The table below lists the minimum direct gaps of 12 crystals that contain hydrogen, calculated with LDA in VASP. Before these calculations, the structures had been relaxed with HSE06+D3. Keep in mind that the mean atomic mass comes from the formula alone, not from the calculations.

```
crystal,structure,mean atomic mass (u),minimum direct gap (eV)
H4C8N,P-1,9,1.57
H6C8S,P2_1,9,2.67
H4CSN2,Pmc2_1,10,3.23
H5C5SN3,P-1,10,1.79
ZnH14C14N2Cl2O,P-1,11,1.99
H5C9SClO,P-1,12,1.27
CdH14C14N2Cl2O,P-1,12,2.01
H3C4S2NO,P-1,13,1.22
H2C10SO2F4,P-1,14,2.69
H4SeC7,Pbca,14,2.63
HgH14C14N2Cl2O,P-1,15,2.09
TeH2C10O2F4,P-1,19,2.34
```

H4CSN2 has the largest minimum direct gap in the table, 3.23 eV, and H3C4S2NO the smallest, 1.22 eV. The minimum direct gap does not follow the mean atomic mass in any clear way in this set.